Crystals that contain nitrogen: maximum zone-centre phonon frequency without LO shift and shear modulus

Calculations with MACE-MPA-0 in MACE supply the maximum zone-centre phonon frequency without LO shift and shear modulus of 12 crystals that contain nitrogen, which the following table sets side by side.

| crystal | structure | max. phonon at Γ, no LO shift (cm⁻¹) | shear modulus (GPa) |
|---|---|---|---|
| Li6NCl3 | P-3m1 | 656.37 | 23 |
| InN | zinc blende | 436.53 | 47 |
| InN | wurtzite | 550.24 | 52 |
| Al2Ga2PN3 | Cm | 616.38 | 64 |
| Ta2VCN2 | Amm2 | 591.37 | 70 |
| Hf3Sn3N8 | Imm2 | 718.23 | 73 |
| Nb6CN2 | P-3m1 | 592.82 | 77 |
| ZnSiN2 | P3m1 | 962.87 | 87 |
| VMoN2 | R-3m | 460.37 | 90 |
| LuIn2N3 | Immm | 493.25 | 100 |
| TaV2CN2 | Amm2 | 586.58 | 130 |
| VCrMo2N4 | P-6m2 | 561.65 | 183 |

Knowing the shear modulus of a crystal here tells us little about its maximum zone-centre phonon frequency without LO shift. Split the table in two: 4 crystals contain vanadium and average a shear modulus of 118 GPa, and the remaining ones average 65 GPa.